**Computed work function, surface energy and mean nearest-neighbour distance of films that contain strontium**

The table below lists work function, surface energy and mean nearest-neighbour distance for 12 films that contain strontium. These are calculated values, obtained with PBE using VASP 6.6.1.

```json
[
  {"crystal": "SrCoNiAs2(100)", "crystal structure": "I-4m2", "film": "4.0 Å", "work function (eV)": 4.5, "surface energy (J/m²)": 0.74, "mean nearest-neighbour distance (Å)": 2.42},
  {"crystal": "SrNi2As2(100)", "crystal structure": "I4/mmm", "film": "8.3 Å", "work function (eV)": 4.0, "surface energy (J/m²)": 0.76, "mean nearest-neighbour distance (Å)": 2.48},
  {"crystal": "SrZnAlSi2(11-20)", "crystal structure": "P3m1", "film": "8.3 Å", "work function (eV)": 4.0, "surface energy (J/m²)": 0.78, "mean nearest-neighbour distance (Å)": 2.61},
  {"crystal": "SrZrGaSb(010)", "crystal structure": "Amm2", "film": "4.2 Å", "work function (eV)": 3.8, "surface energy (J/m²)": 1.06, "mean nearest-neighbour distance (Å)": 2.87},
  {"crystal": "Sr2CuO4(001)", "crystal structure": "I4/mmm", "film": "6.2 Å", "work function (eV)": 3.8, "surface energy (J/m²)": 0.51, "mean nearest-neighbour distance (Å)": 2.14},
  {"crystal": "SrZn2Si2(010)", "crystal structure": "Imm2", "film": "6.6 Å", "work function (eV)": 3.7, "surface energy (J/m²)": 0.64, "mean nearest-neighbour distance (Å)": 2.65},
  {"crystal": "SrIn2Pt(001)", "crystal structure": "Cmcm", "film": "4.0 Å", "work function (eV)": 3.6, "surface energy (J/m²)": 0.81, "mean nearest-neighbour distance (Å)": 2.87},
  {"crystal": "Sr2PdO3(100)", "crystal structure": "Immm", "film": "5.4 Å", "work function (eV)": 3.3, "surface energy (J/m²)": 1.37, "mean nearest-neighbour distance (Å)": 2.13},
  {"crystal": "Sr4Bi2O(100)", "crystal structure": "I4/mmm", "film": "12.6 Å", "work function (eV)": 2.9, "surface energy (J/m²)": 0.70, "mean nearest-neighbour distance (Å)": 2.89},
  {"crystal": "SrMg2(10-10)", "crystal structure": "P6_3/mmc", "film": "16.8 Å", "work function (eV)": 2.8, "surface energy (J/m²)": 0.55, "mean nearest-neighbour distance (Å)": 3.33},
  {"crystal": "SrCa(110)", "crystal structure": "P4/mmm", "film": "14.4 Å", "work function (eV)": 2.7, "surface energy (J/m²)": 0.40, "mean nearest-neighbour distance (Å)": 4.01},
  {"crystal": "Sr2Si(010)", "crystal structure": "Pnma", "film": "5.2 Å", "work function (eV)": 2.2, "surface energy (J/m²)": 0.40, "mean nearest-neighbour distance (Å)": 3.08}
]
```

At the top end of the work function column sits SrCoNiAs2(100) with 4.5 eV. At the bottom end sits Sr2Si(010) with 2.2 eV. Crystals with a larger mean nearest-neighbour distance tend to have a smaller work function, though this is a tendency rather than a strict rule. SrZnAlSi2(11-20) goes against this. Its mean nearest-neighbour distance is larger than that of Sr2PdO3(100) (2.61 Å against 2.13 Å), yet its work function is larger (4.0 eV against 3.3 eV).